Entries: 6 point defects in crystals that contain magnesium. For each, gap between filled and empty levels and distance to the site's neighbours as calculated with PBEsol (unnamed code).

```
crystal      crystal structure                                                                 defect  gap between filled and empty levels (eV)  mean distance to neighbours (Å)
MgH2SeO5                  C2/c                                             Zn-doped, cell of 36 atoms                                       3.5                             2.10
MgCd5S6                   P3m1                                             Te-doped, cell of 36 atoms                                       1.0                             2.76
MgPSe3                       –                                      Bi-doped, sheet, cell of 40 atoms                                       0.3                             2.58
Mg3Pb4Se4S3                R3m                                                                 25% Sn                                       0.1                             2.95
MgZn3O4                     Cm  Mn-doped, −2.4% biaxial strain in the (11-20) plane, cell of 32 atoms                                       0.0                             2.00
MgCr2O4               I4_1/amd                                             Cl-doped, cell of 28 atoms                                       0.0                             2.37
```

Checked distance to the site's neighbours against gap between filled and empty levels: no clear connection in these data.